## Crystals that contain oxygen: effective electron mass and band gap

The effective electron mass and band gap shown below were not measured but calculated, with TPSS in VASP, for 7 crystals that contain oxygen. The structures used here were not relaxed with the same method but had been relaxed beforehand with PBEsol.

| crystal | structure | electron mass (mₑ) | band gap (eV) |
|---|---|---|---|
| In2Ge2O7 | C2/m | 0.24 | 2.24 |
| Mg2Zn2SiGeO8 | Cm | 0.33 | 2.30 |
| CdMoSiO6 | P312 | 1.17 | 1.89 |
| PbS2O5 | P2_1/c | 1.63 | 3.85 |
| MgWO4 | I4_1/amd | 1.65 | 4.51 |
| La2TaNbO8 | P2 | 2.26 | 3.59 |
| NaClO3 | P2_1/m | 2.40 | 5.35 |

There is a clear trend between the band gap and the effective electron mass. On the whole, the crystals with a larger band gap also show a larger effective electron mass. We should not expect the rule to hold for every pair. For In2Ge2O7 and CdMoSiO6, the band gap values are 2.24 eV and 1.89 eV, so In2Ge2O7 has the larger one, but the effective electron mass values are 0.24 mₑ and 1.17 mₑ, and the effective electron mass of In2Ge2O7 is smaller. Reading down the column, we find that the band gap is largest for NaClO3, at 5.35 eV, and smallest for CdMoSiO6, at 1.89 eV.